Table of minimum optical phonon frequency and volume per atom for crystals of space group P-4m2

The table below gives the minimum optical phonon frequency and volume per atom of 9 crystals of space group P-4m2, calculated with Stillinger-Weber in LAMMPS.

| crystal | min. optical phonon at Γ (cm⁻¹) | volume per atom (Å³) |
|---|---|---|
| Hg6Te5S | 25.61 | 32.10 |
| Zn2SeS | 138.65 | 21.48 |
| Hg4TeS3 | 43.38 | 26.99 |
| Zn3HgS4 | 53.94 | 21.04 |
| CdZnS2 | 131.57 | 22.16 |
| Zn6Te5S | 40.01 | 26.84 |
| Cd6Te5S | 35.80 | 32.33 |
| Cd2SeS | 118.11 | 26.23 |
| Hg2SeS | 69.80 | 26.58 |

Of the crystals in the table, Cd6Te5S has the largest volume per atom, at 32.33 Å³, and Zn3HgS4 has the smallest volume per atom, at 21.04 Å³. Crystals with a larger volume per atom tend, on the whole, to have a lower minimum optical phonon frequency. For CdZnS2 and Zn3HgS4 the tendency is reversed. The volume per atom is 22.16 Å³ for CdZnS2 and 21.04 Å³ for Zn3HgS4, while the minimum optical phonon frequency is 131.57 cm⁻¹ and 53.94 cm⁻¹, so that the minimum optical phonon frequency of CdZnS2 is higher despite its larger volume per atom. For Cd2SeS and Hg2SeS, the volume per atom hardly differs (26.23 Å³ against 26.58 Å³), while the minimum optical phonon frequency differs clearly (118.11 cm⁻¹ against 69.80 cm⁻¹). Taking separately the 4 crystals that contain tellurium, I find a mean volume per atom of 29.56 Å³, compared with 23.50 Å³ for the other crystals. In the series Zn2SeS 21.48 Å³, Cd2SeS 26.23 Å³, Hg2SeS 26.58 Å³, where only one element changes down a group of the periodic table, the volume per atom rises at each step.